### Films with (110) faces: band gap, ionisation energy and electron affinity

Calculations with PBE0@PBE in GPAW 26.7.0 give the band gap, ionisation energy and electron affinity of the 13 films with (110) faces shown in the table. Before the calculations, each structure was relaxed using PBE.

| crystal | crystal structure | film | band gap (eV) | ionisation energy (eV) | electron affinity (eV) |
|---|---|---|---|---|---|
| Cs2GeF6(110) | Fm-3m | 9.7 Å | 8.863 | 10.3 | 1.45 |
| Rb2BrCl(110) | P4/mmm | 8.7 Å | 5.700 | 6.7 | 0.98 |
| Al2O3(110) | C2/m | 8.6 Å | 5.688 | 8.2 | 2.53 |
| BN(110) | zinc blende | 16.6 Å | 4.696 | 8.0 | 3.29 |
| MgO(110) | rock salt | 9.0 Å | 4.340 | 6.4 | 2.07 |
| LiAgSi4N6(110) | – | 9 Å, Ag at the surface | 4.005 | 6.1 | 2.08 |
| SrS(110) | rock salt | 10.7 Å | 3.644 | 5.1 | 1.48 |
| C(110) | diamond | 8.8 Å, H-capped | 3.495 | 4.0 | 0.54 |
| TlI(110) | rock salt | 12.6 Å | 3.482 | 6.2 | 2.71 |
| AgGaS2(110) | I-42d | 10.2 Å | 3.401 | 7.2 | 3.78 |
| InP(110) | zinc blende | 4.2 Å | 3.178 | 6.2 | 3.01 |
| AlAs(110) | zinc blende | 8.1 Å | 2.448 | 6.1 | 3.69 |
| HfGeTe4(110) | Cmc2_1 | 7.7 Å | 1.627 | 5.5 | 3.83 |

The largest electron affinity in the table belongs to HfGeTe4(110), with 3.83 eV. The smallest belongs to C(110), with 0.54 eV. Crystals with a larger band gap tend to have a smaller electron affinity. The trend does not hold for every pair. Al2O3(110) has the larger band gap (5.688 eV against 3.495 eV), yet its electron affinity is larger than that of C(110) (2.53 eV against 0.54 eV). The band gap hardly separates C(110) (3.495 eV) from TlI(110) (3.482 eV). The electron affinity does: 0.54 eV against 2.71 eV.